### Maximum gap near the Fermi level and maximum atomic spin moment of point defects in crystals that contain oxygen

For 8 point defects in crystals that contain oxygen we calculated the maximum gap near the Fermi level and maximum atomic spin moment with r2SCAN+rVV10, using the unnamed code, and collected the results in the table below.

```
crystal	crystal structure	defect	max. gap near the Fermi level (eV)	max. spin moment of an atom (μB)
NiMoO4	P2/c	Al-doped, cell of 24 atoms	1.2	1.6
Y3TaO7	Cmcm	Mo-doped, cell of 44 atoms	1.7	0.6
LuScAl2O6	P-3m1	Cl-doped, cell of 30 atoms	4.2	0.2
MnNiHO3	Cmc2_1	Au-doped, cell of 24 atoms	1.3	3.4
ZnO	wurtzite	Co-doped, cell of 48 atoms	0.9	2.5
ScAlGaInO6	R3	Cd-doped, cell of 40 atoms	3.2	0.1
BaZr2SnO6	Pmm2	Bi-doped, cell of 40 atoms	2.1	0.2
Mg6NiO8	Fm-3m	Ni-on-Mg antisite, cell of 30 atoms	1.2	1.7
```

As a rule, the maximum gap near the Fermi level is smaller where the maximum atomic spin moment is larger. This is a tendency, not a strict law. Au-doped MnNiHO3 and Al-doped NiMoO4 go against this tendency. Au-doped MnNiHO3 has the larger maximum atomic spin moment of the two (3.4 μB against 1.6 μB), yet its maximum gap near the Fermi level (1.3 eV) is larger than that of Al-doped NiMoO4 (1.2 eV). Cl-doped LuScAl2O6 has the largest maximum gap near the Fermi level in the table, at 4.2 eV. The smallest maximum gap near the Fermi level belongs to Co-doped ZnO, at 0.9 eV. The mean maximum gap near the Fermi level is 1.2 eV among the 3 crystals that contain nickel and 2.4 eV among the others.